## Results for crystals that contain phosphorus: density, maximum zone-centre phonon frequency without LO shift, elastic constant C33 and elastic constant C11

Listed here are the density, maximum zone-centre phonon frequency without LO shift, elastic constant C33 and elastic constant C11 of 12 crystals that contain phosphorus. Each value was computed with SevenNet-l3i5+D3(BJ) in SevenNet 0.13.0.

| crystal | structure | density (g/cm³) | max. phonon at Γ, no LO shift (cm⁻¹) | C33 (GPa) | C11 (GPa) |
|---|---|---|---|---|---|
| Al5AsP4 | R3m | 2.68 | 441 | 164 | 156 |
| InBPN | R3m | 5.07 | 1009 | 252 | 233 |
| Al5As3P2 | R3m | 3.24 | 440 | 146 | 143 |
| Al2AsP | R3m | 3.11 | 421 | 148 | 149 |
| Mg2PI | R3m | 3.04 | 438 | 59 | 64 |
| Mg2PCl | R3m | 2.00 | 461 | 61 | 90 |
| PCl3 | P6_3 | 1.89 | 494 | 6 | 11 |
| Al2In3As3P2 | R3m | 4.54 | 433 | 114 | 108 |
| GaAlP2 | P3m1 | 3.26 | 422 | 176 | 144 |
| InBiPCl | R3m | 5.98 | 241 | 49 | 52 |
| Zn2PI | R3m | 4.85 | 344 | 64 | 89 |
| In5AsP4 | R3m | 4.91 | 345 | 114 | 115 |

Where the elastic constant C33 is higher, the elastic constant C11 is mostly higher as well. Not every pair fits. For GaAlP2 the elastic constant C33 is 176 GPa, for Al5AsP4 it is 164 GPa, so GaAlP2 has the higher elastic constant C33. Its elastic constant C11, 144 GPa, is still lower than that of Al5AsP4, 156 GPa.